### Table of ionisation energy, band gap and electron affinity for films with (0001) faces

The table lists ionisation energy, band gap and electron affinity for 13 films with (0001) faces, calculated with HSE06 in VASP. Relaxation of the structures was done earlier with PBE.

| crystal | crystal structure | film | ionisation energy (eV) | band gap (eV) | electron affinity (eV) |
|---|---|---|---|---|---|
| K3P(0001) | P6_3/mmc | 15.2 Å | 2.4 | 0.73 | 1.66 |
| Li3Bi(0001) | P6_3/mmc | 8.5 Å | 3.4 | 1.43 | 1.95 |
| Ge(0001) | P6_3/mmc | 10.1 Å, H-capped | 4.7 | 0.77 | 3.96 |
| Te(0001) | P3_121 | 6.0 Å | 5.9 | 0.73 | 5.22 |
| Rh2O3(0001) | R-3c | 7.0 Å | 6.0 | 1.74 | 4.23 |
| B6P(0001) | R-3m | 7.9 Å | 6.1 | 2.24 | 3.83 |
| Cu3AgO2(0001) | R-3m | 12.3 Å | 6.2 | 2.04 | 4.14 |
| Sn3N4(0001) | P6_3/m | 8.7 Å | 6.4 | 0.86 | 5.54 |
| MgO(0001) | P6_3/mmc | 10.6 Å | 6.7 | 4.80 | 1.88 |
| In2S3(0001) | R-3c | 11.9 Å | 7.4 | 1.74 | 5.66 |
| Al2O3(0001) | R-3c | 8.7 Å | 7.8 | 6.26 | 1.55 |
| GeO2(0001) | P3_221 | 5.8 Å | 9.4 | 3.47 | 5.90 |
| SiO2(0001) | P3_221 | 7.3 Å | 9.7 | 5.15 | 4.54 |

The 6 crystals that contain oxygen have a mean band gap of 3.91 eV, the others one of 1.21 eV. Broadly, a crystal with a higher ionisation energy also has a larger band gap. An exception: Sn3N4(0001) has the higher ionisation energy (6.4 eV against 6.0 eV for Rh2O3(0001)) but a smaller band gap (0.86 eV against 1.74 eV).